Calculations with optB88-vdW in SIESTA 5.4.2 yield the density, effective hole mass and mean nearest-neighbour distance of the 6 crystals of space group Amm2 in the table.

```
crystal      density (g/cm³)  hole mass (mₑ)  mean nearest-neighbour distance (Å)
Al4AsP3                2.612             0.3                                 2.41
Mg2Zn2SeS3             3.214             0.5                                 2.43
CrMoO6                 3.559             1.5                                 1.70
BaSrZn2S2O2            4.944             0.7                                 2.29
CrWO6                  4.994             1.6                                 1.72
GeSnO3                 5.653             2.2                                 2.00
```

- A larger effective hole mass mostly goes with a higher density.
- A counterexample is CrMoO6, whose effective hole mass of 1.5 mₑ is larger than the 0.7 mₑ of BaSrZn2S2O2, while its density, 3.559 g/cm³, is lower than the 4.944 g/cm³ found for BaSrZn2S2O2.
- At the extremes of effective hole mass stand GeSnO3 with 2.2 mₑ and Al4AsP3 with 0.3 mₑ.